Point defects in crystals that contain gallium, calculated density of states near the Fermi level and substitution energy

For 18 point defects in crystals that contain gallium, the density of states near the Fermi level and substitution energy were calculated with PBE in VASP 6.6.1. The values are given below.

\begin{tabular}{lrrrr}
\hline
crystal & crystal structure & defect & DOS within 0.4 eV of the Fermi level (states/eV per atom) & substitution energy (eV) \\
\hline
GaPt6Bi & P4/mmm & Hg-doped, cell of 32 atoms & 0.517 & 1.6 \\
TiGaCu6 & P4/mmm & Hg-doped, cell of 32 atoms & 0.629 & 0.9 \\
GaInP2 & C2/m & As-doped, cell of 36 atoms & 0.466 & 0.0 \\
GaInPt & half-Heusler & Al-doped, cell of 24 atoms & 0.450 & -0.4 \\
Al3Ga & C2/m & Zn-doped, cell of 36 atoms & 0.386 & 0.0 \\
GaCuTe2 & R-3m & Pb-doped, cell of 28 atoms & 0.520 & -0.1 \\
AlGa & Aem2 & Cd-doped, cell of 32 atoms & 0.240 & 0.5 \\
GaAs & NiAs type & Zn-doped, cell of 36 atoms & 0.474 & 0.2 \\
Ga4Sb3As & R3m & S-doped, cell of 32 atoms & 0.096 & 0.1 \\
Ga4In2Sb5P & Pm & Hg-doped, cell of 24 atoms & 0.156 & 0.6 \\
Mn3Ga & Fm-3m & Fe-doped, cell of 32 atoms & 1.220 & 0.0 \\
Nb2GaC & P6\_3/mmc & P-doped, cell of 32 atoms & 0.466 & 1.5 \\
Ga3Sb2As & P3m1 & N-doped, cell of 24 atoms & 0.137 & 2.0 \\
Ga2InBP4 & P3m1 & Sn-doped, cell of 32 atoms & 0.093 & 0.5 \\
GaAlAs2 & P4/mmm & Zn-doped, cell of 32 atoms & 0.495 & 0.5 \\
La6GaAs & P4/mmm & Ge-doped, cell of 32 atoms & 1.196 & 0.7 \\
Li2Ga4PtRh & R-3m & Sn-doped, +2\% biaxial strain in the (0001) plane, cell of 32 atoms & 0.316 & 0.4 \\
AlGa3As2N2 & P3m1 & Mg-doped, cell of 32 atoms & 0.164 & 0.7 \\
\hline
\end{tabular}

The density of states near the Fermi level is of no clear help in judging the substitution energy for these crystals.

All defects were taken as neutral. Their energies refer to atoms exchanged with the pure elements.